### Crystals of two elements: mean nearest-neighbour distance, density and net spin moment per atom

Here we collect the mean nearest-neighbour distance, density and net spin moment per atom of 10 crystals of two elements. The values come from calculations with LDA, run in SIESTA 5.4.2.

| crystal | mean nearest-neighbour distance (Å) | density (g/cm³) | net moment per atom (μB) |
|---|---|---|---|
| CoO (R-3m) | 2.0499 | 7.39 | 0.0 |
| NiF2 (rutile) | 1.9442 | 5.16 | 0.0 |
| NiIr3 (Cu3Au type) | 2.6444 | 20.17 | 0.3 |
| TaCo (CsCl type) | 2.5940 | 14.82 | 0.0 |
| Fe2Ni (Cmme) | 2.3708 | 9.05 | 1.6 |
| MnNi3 (P-6m2) | 2.3937 | 9.59 | 0.3 |
| VTe2 (P6_3/mmc) | 2.6735 | 7.09 | 0.2 |
| Co3Pd (Pmm2) | 2.4481 | 10.47 | 1.3 |
| CoAg4 (I4/m) | 2.7346 | 10.83 | 0.0 |
| CrAs (NiAs type) | 2.4679 | 7.02 | 1.1 |

With 2.3708 Å and 2.3937 Å, Fe2Ni and MnNi3 hardly differ in mean nearest-neighbour distance. In net spin moment per atom they clearly do, with 1.6 μB and 0.3 μB. The mean nearest-neighbour distance and the net spin moment per atom show no clear relation in this table. The volumes given by LDA are usually a little too small, and the densities a little too high.